The maximum atomic spin moment, degree of spin polarisation near the Fermi level and density of states near the Fermi level of crystals that contain iron compared

For this exercise we take 6 crystals that contain iron and tabulate their maximum atomic spin moment, degree of spin polarisation near the Fermi level and density of states near the Fermi level, values that were calculated with OFR2 using VASP 6.6.1. Before these calculations, the structures were relaxed with PBEsol, a different method.

| crystal | structure | max. spin moment of an atom (μB) | degree of spin polarisation (%) | DOS within 0.2 eV of the Fermi level (states/eV per atom) |
|---|---|---|---|---|
| Fe6Si | R-3m | 2.30 | 6.78 | 0.800 |
| MnFe | R-3m | 0.93 | 14.55 | 1.130 |
| FeCo | Amm2 | 2.46 | 28.26 | 1.279 |
| Fe3N2 | I4/mmm | 2.32 | 37.33 | 0.737 |
| FeCo3B4 | Pm | 1.07 | 45.73 | 0.431 |
| CrFeCoGe | F-43m | 1.77 | 95.96 | 0.613 |

Of all the crystals in the table, FeCo has the highest density of states near the Fermi level, 1.279 states/eV per atom, and FeCo3B4 the lowest, 0.431 states/eV per atom. The density of states near the Fermi level and the degree of spin polarisation near the Fermi level tend to move in opposite directions: where the density of states near the Fermi level is higher, the degree of spin polarisation near the Fermi level is usually lower. FeCo and Fe6Si go against this tendency. FeCo has the higher density of states near the Fermi level (1.279 states/eV per atom against 0.800 states/eV per atom), yet its degree of spin polarisation near the Fermi level is higher: 28.26 % against 6.78 %.